This table covers 8 point defects in crystals that contain arsenic. For each, it gives the distance to the site's neighbours and change in volume per atom, calculated with PBEsol in VASP.

| crystal | crystal structure | defect | mean distance to neighbours (Å) | change in volume (%) |
|---|---|---|---|---|
| AlGa5As6 | R3 | C-doped, cell of 24 atoms | 2.0116 | −5.236 |
| Ga3AsPN | Cm | 16.7% S | 2.4354 | −0.244 |
| MoAs | I4_1md | 10% P, +0.5% biaxial strain in the (001) plane | 2.4588 | −0.952 |
| GaInAsP | Cm | S-doped, cell of 24 atoms | 2.5599 | −0.194 |
| In5Sb3As2 | R3m | 6.67% Mg | 2.7016 | −0.657 |
| In4AsP3 | P-43m | Sn-doped, cell of 32 atoms | 2.7144 | 1.370 |
| Al2In3Sb3As2 | R3m | Hg-doped, cell of 30 atoms | 2.7351 | 0.370 |
| CdPd5As | P4/mmm | 20% Zn | 2.8058 | −0.070 |

The largest change in volume per atom in the table belongs to Sn-doped In4AsP3 (1.370 %). The smallest change in volume per atom belongs to C-doped AlGa5As6 (−5.236 %). The distance to the site's neighbours largely follows the change in volume per atom. Crystals with a larger change in volume per atom mostly show a larger distance to the site's neighbours. Sn-doped In4AsP3 and CdPd5As with 20% Zn go against this trend. The change in volume per atom of Sn-doped In4AsP3 is larger (1.370 % against −0.070 %). Yet its distance to the site's neighbours is smaller: 2.7144 Å against 2.8058 Å. The mean change in volume per atom is −1.891 % among the 3 crystals that contain gallium and 0.012 % among the remaining ones.